Table: band gaps of crystals of space group R-3m that contain nitrogen

Using FLEUR MaX-R8.1 at the WC level, we calculated the band gaps of 10 crystals of space group R-3m that contain nitrogen. The values are listed below. Before these calculations, all structures were relaxed using r2SCAN. Unlike the other columns, the mean atomic mass was not calculated. It is fixed by the formula of each crystal.

```
crystal	band gap (eV)	mean atomic mass (u)
NbMoN2	0.0	54.22
TiNbN2	0.0	42.20
GaIn3N4	0.3	58.78
MgTiN2	0.3	25.05
YSc2GaN4	0.4	38.07
TaCuN2	0.4	68.13
YSc2InN4	0.7	43.71
MgZrN2	1.0	35.89
NaTaN2	1.3	57.99
YGaN2	1.4	46.66
```

Knowing the band gap of a crystal in this table tells us little about its mean atomic mass.